### Calculated transverse speed of sound, longitudinal speed of sound and formation energy of crystals of space group Pmm2

For 13 crystals of space group Pmm2 I calculated the transverse speed of sound, longitudinal speed of sound and formation energy with MACE-MPA-0, using MACE, and the following table sets out the results.

```json
[
  {"crystal": "KLaHf2O6", "transverse speed of sound (km/s)": 3.25, "longitudinal speed of sound (km/s)": 5.79, "formation energy (eV/atom)": -3.455},
  {"crystal": "RbLaSeO", "transverse speed of sound (km/s)": 1.74, "longitudinal speed of sound (km/s)": 3.40, "formation energy (eV/atom)": -2.081},
  {"crystal": "Zr2Pt2SiGe3", "transverse speed of sound (km/s)": 2.34, "longitudinal speed of sound (km/s)": 4.54, "formation energy (eV/atom)": -0.628},
  {"crystal": "Ti2Al3Ni", "transverse speed of sound (km/s)": 3.90, "longitudinal speed of sound (km/s)": 7.09, "formation energy (eV/atom)": -0.424},
  {"crystal": "CdHg3Te3S", "transverse speed of sound (km/s)": 1.41, "longitudinal speed of sound (km/s)": 2.83, "formation energy (eV/atom)": -0.238},
  {"crystal": "Ga2In2SbAsP2", "transverse speed of sound (km/s)": 2.32, "longitudinal speed of sound (km/s)": 4.36, "formation energy (eV/atom)": -0.234},
  {"crystal": "AlInSbP", "transverse speed of sound (km/s)": 2.42, "longitudinal speed of sound (km/s)": 4.63, "formation energy (eV/atom)": -0.231},
  {"crystal": "Ni12Sn3Sb", "transverse speed of sound (km/s)": 2.38, "longitudinal speed of sound (km/s)": 4.99, "formation energy (eV/atom)": -0.166},
  {"crystal": "CoNiPt2", "transverse speed of sound (km/s)": 2.30, "longitudinal speed of sound (km/s)": 4.69, "formation energy (eV/atom)": -0.059},
  {"crystal": "ZnFeCo2Ni4", "transverse speed of sound (km/s)": 3.09, "longitudinal speed of sound (km/s)": 5.80, "formation energy (eV/atom)": -0.049},
  {"crystal": "Al2GaBSb4", "transverse speed of sound (km/s)": 2.22, "longitudinal speed of sound (km/s)": 4.30, "formation energy (eV/atom)": 0.058},
  {"crystal": "In4SbAsN2", "transverse speed of sound (km/s)": 1.64, "longitudinal speed of sound (km/s)": 3.81, "formation energy (eV/atom)": 0.132},
  {"crystal": "Si2Ge3Sn2C", "transverse speed of sound (km/s)": 1.84, "longitudinal speed of sound (km/s)": 3.99, "formation energy (eV/atom)": 0.236}
]
```

On the whole, crystals with a higher longitudinal speed of sound also have a higher transverse speed of sound, though the rule is not strict. Not every pair fits. For CoNiPt2 and Zr2Pt2SiGe3 the longitudinal speed of sound is 4.69 km/s and 4.54 km/s, the transverse speed of sound 2.30 km/s and 2.34 km/s, so CoNiPt2 has the lower transverse speed of sound in spite of its higher longitudinal speed of sound. Of the crystals in the table, 4 contain nickel. Their mean transverse speed of sound is 2.92 km/s, against 2.13 km/s for the remaining ones.